# Distance to the site's neighbours and change in volume per atom of point defects in crystals that contain selenium

We calculated the distance to the site's neighbours and change in volume per atom of 8 point defects in crystals that contain selenium with PBEsol, using VASP. The table collects the results.

```
crystal	crystal structure	defect	mean distance to neighbours (Å)	change in volume (%)
Zn3Cd2Te2Se3	R3m	S-doped, cell of 30 atoms	2.41	-0.89
Zn4Cd2Te3Se3	P3m1	25% Al	2.50	-0.86
Mg3Se2S	P-3m1	16.7% Al	2.66	-0.27
Mg2CdSe2S	Cmc2_1	8.33% As	2.61	0.16
HgCdSe2	P3m1	11.1% In	2.63	0.73
Na2LiCuSe2	P-6m2	Br-doped, cell of 54 atoms	2.66	1.95
Zn3Te2Se	Cm	16.7% Ga	2.69	2.54
K4TeSe	R-3m	14.3% I	3.64	2.90
```

Crystals with a larger distance to the site's neighbours mostly have a larger change in volume per atom too. Mg3Se2S with 16.7% Al and HgCdSe2 with 11.1% In go against this. Mg3Se2S with 16.7% Al has the larger distance to the site's neighbours, 2.66 Å to 2.63 Å, while its change in volume per atom of -0.27 % is smaller than the 0.73 % of HgCdSe2 with 11.1% In. The change in volume per atom ranges from -0.89 % for S-doped Zn3Cd2Te2Se3 up to 2.90 % for K4TeSe with 14.3% I.